### Volume per atom, formation energy and density of states near the Fermi level across a set of crystals that contain aluminium

In the following table, 9 crystals that contain aluminium are compared by their volume per atom, formation energy and density of states near the Fermi level. These values come from calculations with PBEsol in VASP.

| crystal | volume per atom (Å³) | formation energy (eV/atom) | DOS within 0.2 eV of the Fermi level (states/eV per atom) |
|---|---|---|---|
| AlCuPd2 (P4/mmm) | 13.4 | −0.6381 | 0.2 |
| Al3Ag (C2/m) | 16.3 | −0.0417 | 0.3 |
| Al5Ni3CuRu (P4mm) | 12.3 | −0.5993 | 0.3 |
| Al7In (P4/mmm) | 17.4 | 0.0685 | 0.4 |
| BaZrAl6 (P4/mmm) | 20.1 | −0.1322 | 0.4 |
| Al4CoNiIr2 (Cmmm) | 12.5 | −0.7907 | 0.4 |
| Al2CuRu (Cmme) | 13.1 | −0.4891 | 0.5 |
| Ta3Al5W2 (P4/mmm) | 15.9 | −0.0771 | 0.6 |
| ErMn2AlAs (I4mm) | 16.3 | −0.3654 | 3.6 |

On the whole, the formation energy tends to be higher where the volume per atom is larger. BaZrAl6 departs from this tendency: its volume per atom is larger than that of Al3Ag (20.1 Å³ against 16.3 Å³), yet its formation energy is lower (−0.1322 eV/atom against −0.0417 eV/atom). BaZrAl6 has the largest volume per atom in the table (20.1 Å³), while the smallest volume per atom belongs to Al5Ni3CuRu (12.3 Å³). It should be kept in mind that these calculations cannot tell whether every one of these crystals can be made. Some of them exist only on paper.